### Effective electron mass and mean nearest-neighbour distance across sheets that contain tin

Here are 11 sheets that contain tin. Their effective electron mass and mean nearest-neighbour distance were calculated with PBE+D3(BJ) in VASP.

```
crystal             form  electron mass (mₑ)  mean nearest-neighbour distance (Å)
ZnSn3O4         2 layers               0.801                                2.121
MgSn5O6         2 layers               0.602                                2.152
Sn3PbO4         2 layers               0.401                                2.227
PtSnS4      single layer               0.517                                2.428
PtSnSe2S2   single layer               0.449                                2.480
PtSnSe3S    single layer               0.480                                2.502
GeSn3Se4S4      2 layers               0.360                                2.564
SnS2            2 layers               0.393                                2.583
SnSeS           2 layers               0.338                                2.642
HfSnSe4         2 layers               0.460                                2.686
SnIBr       single layer               0.295                                3.070
```

The effective electron mass and the mean nearest-neighbour distance tend to move in opposite directions: larger effective electron mass, smaller mean nearest-neighbour distance. Compare PtSnSe3S and Sn3PbO4: the effective electron mass of PtSnSe3S is larger (0.480 mₑ against 0.401 mₑ), while its mean nearest-neighbour distance is larger (2.502 Å against 2.227 Å).